### Maximum shift of a host atom and defect formation energy of point defects in crystals that contain selenium

Here we have 11 point defects in crystals that contain selenium, and for each one the table lists the maximum shift of a host atom and defect formation energy, which we calculated with LDA in VASP.

```
crystal     crystal structure                                                       defect  max. shift of a host atom (Å)  defect formation energy (eV)
CdHgTeSe                 P3m1                          Hg-on-Cd antisite, cell of 36 atoms                           0.02                           0.5
TiSnSeS3                 P3m1                           S-on-Sn antisite, cell of 24 atoms                           0.12                           2.3
GeSb2Te3Se                  –                          Se vacancy, sheet, cell of 27 atoms                           0.20                           1.8
Pb5SeS4                  R-3m                            Li interstitial, cell of 31 atoms                           0.27                          -0.3
RbCaLi2Se4               I4mm                            Rb interstitial, cell of 33 atoms                           0.29                           0.0
Cs4WSeO6                   P3                   Cs vacancy (site 4 of 4), cell of 35 atoms                           0.32                           3.3
ScBiTeSeS                   –  Se vacancy (next to 2 Bi and 1 Sc), sheet, cell of 19 atoms                           0.34                           1.8
LaSe                rock salt                             N interstitial, cell of 33 atoms                           0.34                          -1.4
HfSeS                       –                           S vacancy, sheet, cell of 35 atoms                           0.40                           3.6
Ge2SeS                    R3m                             H interstitial, cell of 29 atoms                           0.41                           1.1
MgZnCd4Se6                 Pm                             H interstitial, cell of 25 atoms                           0.48                           1.8
```

Among these crystals, the S vacancy in HfSeS has the highest defect formation energy, 3.6 eV, while the N interstitial in LaSe has the lowest, -1.4 eV. If you try to match defect formation energy against maximum shift of a host atom, nothing systematic comes out here.

The defects are neutral, and their energies are for atoms exchanged with the pure elements.